We report the calculated defect formation energy and maximum shift of a host atom of 17 point defects in crystals that contain arsenic. All values come from r2SCAN runs in the unnamed plane-wave code.

```
crystal      crystal structure                                                            defect  defect formation energy (eV)  max. shift of a host atom (Å)
Al2In3As5                  R3m                        Al vacancy (site 2 of 2), cell of 39 atoms                           3.9                          2.185
Al2Ga4As5N                  Pm                        Al vacancy (next to 1 N), cell of 23 atoms                           3.7                          0.733
Ga3In3SbAs5               P3m1                        As vacancy (site 2 of 5), cell of 47 atoms                           3.1                          0.613
In4As2PN                    Cm                                  O interstitial, cell of 33 atoms                          -1.6                          0.483
BaCuAs                P6_3/mmc                                 Cu interstitial, cell of 25 atoms                           2.3                          0.455
LaRu2As2                I4/mmm                                 Ru interstitial, cell of 26 atoms                           1.9                          0.420
In3As2P                   Imm2               In vacancy (next to 3 As and 1 P), cell of 29 atoms                           4.2                          0.347
Li3AsO4                 Pmn2_1                                 Li interstitial, cell of 33 atoms                           1.5                          0.343
Sr2Au2AsP                P-6m2                                 Li interstitial, cell of 25 atoms                           1.5                          0.278
Al4Ga2Sb5As               P3m1                        Al vacancy (site 2 of 4), cell of 35 atoms                           2.7                          0.262
Al3InSbAs2P               Amm2  In-on-Al antisite (next to 2 As, 2 P and 2 Sb), cell of 32 atoms                           0.6                          0.174
LiAsSe2                   C2/m                               Se-on-As antisite, cell of 32 atoms                           0.9                          0.166
Al4As3P                   Amm2               Al vacancy (next to 3 As and 1 P), cell of 63 atoms                           5.0                          0.136
AlAs                  wurtzite                               Al-on-As antisite, cell of 72 atoms                           2.9                          0.123
Al2GaAs2P                   Cm                                 Cu interstitial, cell of 37 atoms                           2.2                          0.093
Ca3As2P                  P-62m                                As-on-P antisite, cell of 36 atoms                           0.0                          0.055
Al5GaAs3P3                P3m1                                P-on-Ga antisite, cell of 48 atoms                           2.9                          0.048
```

The Al vacancy in Al2In3As5 has the largest maximum shift of a host atom in the table at 2.185 Å, while the P-on-Ga antisite in Al5GaAs3P3 has the smallest at 0.048 Å. The data give no clear link between the maximum shift of a host atom and the defect formation energy.

All defects are neutral, and their energies refer to atoms exchanged with the pure elements.